The table lists the formation energy, mean nearest-neighbour distance, maximum zone-centre phonon frequency without LO shift and elastic constant C44 of 12 crystals with the cubic Laves structure, calculated with PET-OMAD-S in UPET 0.3.1.

| crystal | formation energy (eV/atom) | mean nearest-neighbour distance (Å) | max. phonon at Γ, no LO shift (cm⁻¹) | C44 (GPa) |
|---|---|---|---|---|
| RbBi2 | -0.3324 | 3.5578 | 89 | 12.86 |
| CsSb2 | -0.3312 | 3.4532 | 96 | 19.42 |
| KBi2 | -0.3258 | 3.5297 | 100 | 13.82 |
| NaBi2 | -0.1813 | 3.4639 | 116 | 12.79 |
| LaPt2 | -1.1254 | 2.9077 | 197 | 66.52 |
| NaAu2 | -0.3083 | 2.9147 | 205 | 37.88 |
| NaAg2 | -0.0453 | 2.9352 | 218 | 29.11 |
| NaPt2 | -0.2815 | 2.7960 | 251 | 88.18 |
| InPt2 | -0.2136 | 2.8056 | 253 | 60.42 |
| MgPt2 | -0.5601 | 2.7667 | 277 | 99.46 |
| ZrMo2 | -0.1247 | 2.8154 | 318 | 42.28 |
| CaAl2 | -0.3352 | 2.9706 | 348 | 36.07 |

- As a tendency, the mean nearest-neighbour distance is smaller in those crystals whose elastic constant C44 is higher.
- RbBi2 and NaBi2 go against this tendency: RbBi2 has the higher elastic constant C44 of the two (12.86 GPa against 12.79 GPa), yet its mean nearest-neighbour distance, 3.5578 Å, is larger than that of NaBi2, 3.4639 Å.
- Along NaBi2 3.4639 Å, KBi2 3.5297 Å, RbBi2 3.5578 Å, where a single element moves down its group, the mean nearest-neighbour distance grows at every step.